## Maximum zone-centre phonon frequency without LO shift, density of states near the Fermi level and volume per atom of crystals of space group P3m1

Here we have 9 crystals of space group P3m1, and for each one the table lists the maximum zone-centre phonon frequency without LO shift, density of states near the Fermi level and volume per atom, all calculated with r2SCAN in the unnamed plane-wave code.

| crystal | max. phonon at Γ, no LO shift (cm⁻¹) | DOS within 0.2 eV of the Fermi level (states/eV per atom) | volume per atom (Å³) |
|---|---|---|---|
| InAgAuSn | 162 | 0.321 | 22.7 |
| GaAuPdSb | 181 | 0.326 | 19.8 |
| CuAuPd2 | 231 | 0.676 | 14.9 |
| NiCuRu | 273 | 1.072 | 12.0 |
| In2PN | 497 | 0.092 | 20.4 |
| BSbP2 | 641 | 0.200 | 20.3 |
| HfAl2W3C2 | 678 | 0.356 | 13.9 |
| AuBSe2 | 766 | 0.271 | 20.3 |
| NbSi3C4 | 854 | 0.386 | 11.4 |

If we look down the volume per atom column, InAgAuSn has the largest volume per atom, 22.7 Å³, while NbSi3C4 has the smallest volume per atom, 11.4 Å³. As a rough rule in this table, a larger volume per atom goes along with a lower density of states near the Fermi level, with some exceptions. Not every pair fits. With 22.7 Å³, InAgAuSn has a larger volume per atom than BSbP2 (20.3 Å³), and still its density of states near the Fermi level of 0.321 states/eV per atom is higher than that of BSbP2, 0.200 states/eV per atom. If we take just the 4 crystals that contain gold, their volume per atom averages 19.4 Å³, against 15.6 Å³ for the other crystals.